Crystals of space group R-3: calculated maximum atomic spin moment and band gap

The table lists the maximum atomic spin moment and band gap of 11 crystals of space group R-3, as calculated with PBEsol in FLEUR. The structures entering these calculations were taken from an earlier relaxation with PBE. The mean atomic mass is not a result of the calculations, but follows directly from the formula.

```
crystal    max. spin moment of an atom (μB)  band gap (eV)  mean atomic mass (u)
Li8VO6                                0.894            0.0                    13
LiRuF6                                1.771            1.1                    28
TiMnO3                                4.299            1.0                    30
VMnO3                                 3.946            0.0                    31
FeCoO3                                3.150            0.0                    33
MnSnO3                                4.324            0.0                    44
La2CrAlO6                             2.510            1.7                    45
La2AlFeO6                             3.921            0.4                    46
Sr2LaRuO6                             1.780            0.3                    51
AlFeBi2O6                             3.964            0.7                    60
VCrTe3                                3.139            0.0                    97
```

In this set of crystals, the band gap does not follow the maximum atomic spin moment in any recognizable way. Although the maximum atomic spin moment of TiMnO3 (4.299 μB) is close to that of MnSnO3 (4.324 μB), their band gap differs clearly: 1.0 eV against 0.0 eV. The mean band gap is 0.0 eV for the 3 crystals that contain vanadium and 0.7 eV for the others.